Mean nearest-neighbour distance, static permittivity, formation energy and electronic permittivity of crystals that contain magnesium

Values of mean nearest-neighbour distance, static permittivity, formation energy and electronic permittivity for 8 crystals that contain magnesium are given below. They were calculated with VASP at the PBE level.

```json
[
  {"crystal": "MgO", "structure": "wurtzite", "mean nearest-neighbour distance (Å)": 1.9900, "static relative permittivity": 6.1, "formation energy (eV/atom)": -2.6594, "electronic relative permittivity": 3.0},
  {"crystal": "MgSiN2", "structure": "R3m", "mean nearest-neighbour distance (Å)": 1.7937, "static relative permittivity": 9.6, "formation energy (eV/atom)": -0.8283, "electronic relative permittivity": 4.8},
  {"crystal": "Mg4ZrSiO8", "structure": "C2/m", "mean nearest-neighbour distance (Å)": 1.9156, "static relative permittivity": 15.7, "formation energy (eV/atom)": -2.7946, "electronic relative permittivity": 3.4},
  {"crystal": "Mg2ZrHfO6", "structure": "R3", "mean nearest-neighbour distance (Å)": 2.0476, "static relative permittivity": 15.7, "formation energy (eV/atom)": -3.1575, "electronic relative permittivity": 4.0},
  {"crystal": "MgS", "structure": "rock salt", "mean nearest-neighbour distance (Å)": 2.6118, "static relative permittivity": 16.0, "formation energy (eV/atom)": -1.4340, "electronic relative permittivity": 5.4},
  {"crystal": "MgHf2ZnO6", "structure": "R3", "mean nearest-neighbour distance (Å)": 2.0351, "static relative permittivity": 24.3, "formation energy (eV/atom)": -2.9037, "electronic relative permittivity": 4.4},
  {"crystal": "Mg3PN", "structure": "Pnma", "mean nearest-neighbour distance (Å)": 2.2275, "static relative permittivity": 27.8, "formation energy (eV/atom)": -0.7569, "electronic relative permittivity": 8.9},
  {"crystal": "Mg3PbF8", "structure": "Pm-3m", "mean nearest-neighbour distance (Å)": 2.2609, "static relative permittivity": 29.9, "formation energy (eV/atom)": -3.0181, "electronic relative permittivity": 2.5}
]
```

- A higher formation energy tends to go with a higher electronic permittivity. This is a tendency, not a strict rule.
- Compare MgO with Mg2ZrHfO6. The formation energy is -2.6594 eV/atom for MgO and -3.1575 eV/atom for Mg2ZrHfO6. The electronic permittivity is 3.0 for MgO and 4.0 for Mg2ZrHfO6, so MgO has the lower electronic permittivity despite its higher formation energy.
- The formation energy ranges from -3.1575 eV/atom for Mg2ZrHfO6 to -0.7569 eV/atom for Mg3PN.
- Mean formation energy: -2.8788 eV/atom for the 4 crystals that contain oxygen, -1.5093 eV/atom for the rest.